In this example, 13 films that contain manganese are compared. Their work function, net spin moment per atom and density of states near the Fermi level were calculated with PBE, using GPAW 26.7.0. Before these calculations, the crystal structures had been relaxed with PBEsol.

| crystal | crystal structure | film | work function (eV) | net moment per atom (μB) | DOS within 0.2 eV of the Fermi level (states/eV per atom) |
|---|---|---|---|---|---|
| MnAu2(001) | I4/mmm | 12.9 Å | 4.6 | 1.4 | 0.48 |
| Mn3Te2Se4(001) | – | 9 Å, Te at the surface | 4.4 | 1.0 | 0.57 |
| MnSi(001) | P2_13 | 8.9 Å | 4.3 | 0.8 | 0.54 |
| MnRh2Re(110) | – | 8 Å, Re at the surface | 5.1 | 0.7 | 1.21 |
| Mn2RuGe(100) | Ama2 | 4.1 Å | 4.6 | 1.4 | 1.00 |
| MnCo(110) | CsCl type | 9.9 Å | 4.7 | 2.0 | 1.12 |
| MnCuAs(100) | P4/nmm | 3.5 Å | 4.1 | 1.1 | 0.68 |
| MnAl2FeSn2(001) | P-4m2 | 17.9 Å | 4.4 | 0.3 | 0.63 |
| MnW(010) | Cmm2 | 4.2 Å | 4.7 | 0.8 | 1.28 |
| MnAlGe(100) | P4/nmm | 7.7 Å | 4.6 | 0.8 | 0.63 |
| MnBe2Co(110) | Heusler | 3.7 Å | 4.5 | 1.0 | 0.62 |
| MnGaFeBi(100) | Pmn2_1 | 4.1 Å | 4.2 | 1.4 | 0.95 |
| Mn2AlAu(110) | Pmmm | 6.7 Å | 4.5 | 1.7 | 0.86 |

For MnCo(110), the net spin moment per atom is largest in the table, at 2.0 μB. For MnAl2FeSn2(001), it is smallest, at 0.3 μB. The net spin moment per atom does not follow the density of states near the Fermi level in any clear way for the crystals listed here. If MnAl2FeSn2(001) is compared with MnBe2Co(110), almost equal values of density of states near the Fermi level are found, 0.63 states/eV per atom and 0.62 states/eV per atom. The net spin moment per atom is clearly different, though: 0.3 μB and 1.0 μB.